### Calculated minimum optical phonon frequencies of crystals of three elements

We calculated the minimum optical phonon frequencies of 9 crystals of three elements. The method was PET-OMAD-S, and the program was UPET. The calculations do not give the mean atomic mass. We obtain it from the formula.

| crystal | structure | min. optical phonon at Γ (cm⁻¹) | mean atomic mass (u) |
|---|---|---|---|
| SrSnBi2 | I4/mmm | 15.24 | 156.07 |
| Cd3TeSe2 | P-3m1 | 41.78 | 103.80 |
| Zn7CdTe8 | R3m | 19.55 | 99.43 |
| Ba3SrBi2 | Immm | 34.98 | 152.93 |
| ZrTi3Si4 | Pmm2 | 64.25 | 43.40 |
| Ti2PtMo | Heusler | 173.05 | 96.69 |
| HfSiC2 | R3m | 129.02 | 57.65 |
| Zr2SiGe | Pmmm | 95.81 | 70.79 |
| TaNb3C4 | P-6m2 | 124.89 | 63.46 |

As a rule, the mean atomic mass is lower where the minimum optical phonon frequency is higher. The rule does not always hold. Compare Ti2PtMo and ZrTi3Si4: minimum optical phonon frequency 173.05 cm⁻¹ and 64.25 cm⁻¹, mean atomic mass 96.69 u and 43.40 u. Here the crystal with the higher minimum optical phonon frequency has the higher mean atomic mass, against the trend. Of all crystals here, Ti2PtMo has the highest minimum optical phonon frequency. Its value is 173.05 cm⁻¹. The lowest minimum optical phonon frequency belongs to SrSnBi2, with 15.24 cm⁻¹.